Computed values for selenium-doped crystals: distance to the site's neighbours, change in volume per atom and substitution energy

The distance to the site's neighbours, change in volume per atom and substitution energy of 17 selenium-doped crystals are shown below. They were computed with GPAW 26.7.0 at the PBEsol level.

\begin{tabular}{lrrrrr}
\hline
crystal & crystal structure & defect & mean distance to neighbours (Å) & change in volume (\%) & substitution energy (eV) \\
\hline
Ba2BrClF2 & P4mm & Se-doped, cell of 24 atoms & 3.3392 & 1.27 & 3.37 \\
Na2Mg2SbAs & Pmma & Se-doped, cell of 24 atoms & 3.0932 & -0.88 & -0.47 \\
Sn2TeS & R-3m & Se-doped, cell of 28 atoms & 2.9639 & 0.77 & 0.02 \\
Li3Bi & P6\_3/mmc & Se-doped, cell of 24 atoms & 2.9435 & -2.62 & -0.73 \\
Zr2CS & P6\_3/mmc & Se-doped, cell of 32 atoms & 2.7020 & 0.83 & 0.81 \\
ZrSn3S8 & R-3m & Se-doped, cell of 24 atoms & 2.6718 & 0.93 & 0.16 \\
AlInAs2 & P-4m2 & Se-doped, cell of 32 atoms & 2.6442 & 0.95 & 0.33 \\
Al2InAsP2 & P3m1 & Se-doped, cell of 24 atoms & 2.6308 & 0.94 & 0.40 \\
Li2ZnCl4 & spinel & Se-doped, cell of 28 atoms & 2.5953 & 1.30 & 2.95 \\
NbP & Imm2 & Se-doped, +0.75\% biaxial strain in the (100) plane, cell of 36 atoms & 2.5738 & 0.16 & 0.44 \\
AlGa2As3 & Imm2 & Se-doped, −1\% biaxial strain in the (001) plane, cell of 30 atoms & 2.5475 & 0.79 & 0.37 \\
GaCuTe2 & I-42d & Se-doped, cell of 32 atoms & 2.4557 & -1.22 & -0.31 \\
BeTe & zinc blende & Se-doped, cell of 32 atoms & 2.2743 & -1.53 & -0.70 \\
B3BiSbAs & P3m1 & Se-doped, cell of 24 atoms & 2.2594 & 1.01 & 1.23 \\
B6AsP5 & Cm & Se-doped, cell of 24 atoms & 2.0851 & 1.44 & 2.19 \\
SiC & P6\_3mc & Se-doped, cell of 48 atoms & 2.0444 & 1.27 & 5.61 \\
CuCSN & P6\_3mc & Se-doped, cell of 32 atoms & 1.7089 & 1.80 & 3.13 \\
\hline
\end{tabular}

Among these crystals, the substitution energy is highest for Se-doped SiC and lowest for Se-doped Li3Bi. The values are 5.61 eV and -0.73 eV. The substitution energy and the change in volume per atom tend to rise together. A higher substitution energy usually goes with a larger change in volume per atom. Se-doped NbP goes against this tendency when set beside Se-doped ZrSn3S8. Its substitution energy is higher (0.44 eV against 0.16 eV). Its change in volume per atom is smaller (0.16 % against 0.93 %). Se-doped Zr2CS is another exception. Its substitution energy of 0.81 eV is higher than that of Se-doped AlInAs2 (0.33 eV), yet its change in volume per atom of 0.83 % is smaller than the 0.95 % of Se-doped AlInAs2. The 3 crystals that contain carbon have a mean substitution energy of 3.18 eV. The others have a mean of 0.66 eV. Each defect is neutral. Its energy is given for atoms exchanged with the pure elements.